### Calculated band gap and surface energy of films that contain indium

Calculations with PBE in VASP give the band gap and surface energy of the 15 films that contain indium listed below.

```
crystal             crystal structure    film  band gap (eV)  surface energy (J/m²)
AlInSbN(11-20)                    R3m   5.9 Å          0.000                   0.41
AlInCu2Se4(11-20)               P-3m1   7.9 Å          1.621                   0.03
Al2InP3(11-20)                   P3m1   6.0 Å          0.637                   0.78
In2BiSb(11-20)                    R3m   7.2 Å          0.233                   0.31
AlGaIn3As3N2(010)                  Cm   3.9 Å          1.747                   0.32
InTl(11-20)                      R-3m   8.7 Å          0.000                   0.29
In2WO6(001)                  P4_2/mnm   4.8 Å          0.892                   1.32
GaIn4Sb3As2(11-20)                R3m   4.5 Å          1.214                   0.27
AlIn4P5(11-20)                    R3m   4.1 Å          1.928                   0.48
Sc3AlInN5(010)                   Imm2   6.8 Å          1.222                   0.97
In2Ir(010)                       Fddd   7.5 Å          0.000                   0.94
ScInN2(110)                    P4/mmm   6.9 Å          0.000                   0.88
YIn2N3(10-10)                   P-3m1   8.9 Å          0.000                   2.14
Sc4InN5(010)                     Immm   4.6 Å          1.053                   1.00
InCd(010)                        Cmmm  18.9 Å          0.000                   0.34
```

The surface energy ranges from 0.03 J/m² for AlInCu2Se4(11-20) to 2.14 J/m² for YIn2N3(10-10). Sorting by surface energy leaves the band gap without a recognisable pattern.